# Calculated elastic constant C44 and longitudinal speed of sound of crystals of three elements

We calculated the elastic constant C44 and longitudinal speed of sound of 10 crystals of three elements with PET-MAD-S 1.6, using UPET 0.3.1, and the results are collected in the following table.

| crystal | C44 (GPa) | longitudinal speed of sound (km/s) |
|---|---|---|
| LaTlHg2 (Heusler) | 18 | 2.3 |
| Al2HgTe4 (I-4) | 26 | 3.1 |
| Ga2TeS2 (I4_1md) | 24 | 3.8 |
| Ga2TeS (R-3m) | 21 | 3.9 |
| NaSnN (P6_3mc) | 44 | 4.8 |
| MoGeC2 (R3m) | 71 | 6.8 |
| Y4AlN5 (R-3m) | 112 | 7.1 |
| Ti3WN4 (P-3m1) | 211 | 8.1 |
| Sc3InN4 (I4/mmm) | 154 | 8.3 |
| NbSi4C5 (R3m) | 87 | 9.8 |

The highest elastic constant C44 in the table is that of Ti3WN4, at 211 GPa, whereas LaTlHg2, at 18 GPa, has the lowest. There is a tendency for the longitudinal speed of sound to increase along with the elastic constant C44: crystals with a higher elastic constant C44 mostly have a higher longitudinal speed of sound. Not all crystals follow this pattern. The elastic constant C44 is higher for Al2HgTe4 (26 GPa) than for Ga2TeS (21 GPa), whereas the longitudinal speed of sound of Al2HgTe4 (3.1 km/s) is lower than that of Ga2TeS (3.9 km/s). The trend is also broken by Ti3WN4 relative to NbSi4C5: despite a higher elastic constant C44 (211 GPa versus 87 GPa), Ti3WN4 shows a longitudinal speed of sound of 8.1 km/s, which is lower than the 9.8 km/s of NbSi4C5. Averaged over the 4 crystals that contain nitrogen, the elastic constant C44 is 130 GPa, and over the others 41 GPa.